# Effective electron mass and effective hole mass of crystals of three elements

The table lists effective electron mass and effective hole mass for 8 crystals of three elements. All values were calculated with r2SCAN in the unnamed code.

```
crystal	structure	electron mass (mₑ)	hole mass (mₑ)
TaInO4	Cmmm	0.7	1.920
ZnIn2F4	I4/mmm	0.4	1.239
Y3In2N5	R-3m	0.5	0.613
Tl4SeS3	Fmm2	0.3	0.543
Ag3SbS3	R3c	0.4	0.501
Al4P3N	R3m	0.2	0.407
ZnCd2S3	Imm2	0.2	0.372
CsGeBr3	cubic perovskite	0.1	0.068
```

A larger effective electron mass mostly goes with a larger effective hole mass in this table. Compare Y3In2N5 with ZnIn2F4. Y3In2N5 has the larger effective electron mass (0.5 mₑ against 0.4 mₑ), but its effective hole mass is smaller (0.613 mₑ against 1.239 mₑ).